For 12 crystals that contain silicon, we calculated the volume per atom and formation energy with optB88-vdW, using VASP. The results are collected in the table. You do not need a calculation for the mean atomic mass: it is determined by the formula alone.

| crystal | mean atomic mass (u) | volume per atom (Å³) | formation energy (eV/atom) |
|---|---|---|---|
| ZnCdSi (P-6m2) | 68.6 | 19.8 | 0.28 |
| SiPbC2 (P-4m2) | 64.8 | 14.1 | 0.72 |
| PdPtSi2 (P2_1/m) | 89.4 | 15.4 | -0.53 |
| MgCu2SiSe2S2 (Fmm2) | 50.2 | 20.6 | -0.70 |
| NbW2Si3Ge3 (I4mm) | 84.7 | 15.1 | -0.08 |
| NiIrSi2 (Pmm2) | 76.8 | 13.0 | -0.41 |
| CaAlSiH (P3m1) | 24.0 | 17.4 | -0.49 |
| NiPdSi2 (Pmm2) | 55.3 | 13.3 | -0.33 |
| Si4GeC (P3m1) | 32.8 | 17.7 | 0.36 |
| Si2Ge3Sn3 (Fmm2) | 78.8 | 27.5 | 0.09 |
| WSi2C3 (P3m1) | 46.0 | 11.4 | 0.08 |
| Si2SnC (Pmm2) | 46.7 | 17.9 | 0.46 |

The volume per atom does not follow the formation energy in any clear way here. Of all crystals in the table, Si2Ge3Sn3 has the largest volume per atom (27.5 Å³), and WSi2C3 has the smallest volume per atom (11.4 Å³). On average, the volume per atom is 20.1 Å³ for the 3 crystals that contain germanium. For the remaining crystals it is 15.9 Å³.